I ran PW91 calculations in SIESTA 5.4.2 for 8 crystals that contain fluorine, and the table collects the resulting volume per atom, density of states near the Fermi level and density.

| crystal | volume per atom (Å³) | DOS within 0.2 eV of the Fermi level (states/eV per atom) | density (g/cm³) |
|---|---|---|---|
| VPF (Cmmm) | 15.0 | 0.668 | 3.73 |
| TaPF (Cmmm) | 16.5 | 0.426 | 7.73 |
| MgPdF4 (Cmmm) | 13.0 | 0.825 | 4.41 |
| Rb2AgPdF6 (I4/mmm) | 17.2 | 0.367 | 4.82 |
| NbPF (Cmmm) | 16.6 | 0.464 | 4.75 |
| ZrNbF6 (Fm-3m) | 18.2 | 1.064 | 3.39 |
| WO2F (P4/mmm) | 14.8 | 0.339 | 6.57 |
| Ta2F (Fmmm) | 16.3 | 0.651 | 12.97 |

On the whole, the density of states near the Fermi level goes down as the density goes up: where the density is higher, the density of states near the Fermi level is usually lower. Ta2F goes against this. Its density is higher than that of Rb2AgPdF6 (12.97 g/cm³ against 4.82 g/cm³), yet its density of states near the Fermi level is higher (0.651 states/eV per atom against 0.367 states/eV per atom). At the top end of the density of states near the Fermi level column sits ZrNbF6 with 1.064 states/eV per atom. At the bottom end sits WO2F with 0.339 states/eV per atom.